## Minimum direct gap and Poisson's ratio in a set of crystals that contain lithium

What follows is a table of 8 crystals that contain lithium with their minimum direct gap and Poisson's ratio. None of the values is measured. All were calculated at the PBE+D3 level using SIESTA.

| crystal | minimum direct gap (eV) | Poisson's ratio |
|---|---|---|
| LiBiO3 (R-3c) | 0.3 | 0.271 |
| LiBiO3 (R-3) | 1.0 | 0.329 |
| LiInTe2 (I-42d) | 1.5 | 0.320 |
| LiAuO (I4/mmm) | 1.5 | 0.363 |
| Li4AsH (I4_1/a) | 1.3 | 0.323 |
| LiGaTe2 (I-42d) | 1.7 | 0.306 |
| Li4PH (I4_1/a) | 1.5 | 0.301 |
| Li2Ag2TeSe (P4mm) | 0.4 | 0.344 |

Of all the crystals listed, LiAuO has the highest Poisson's ratio (0.363) and LiBiO3 (R-3c) the lowest (0.271). We see no systematic link between the Poisson's ratio and the minimum direct gap among these crystals.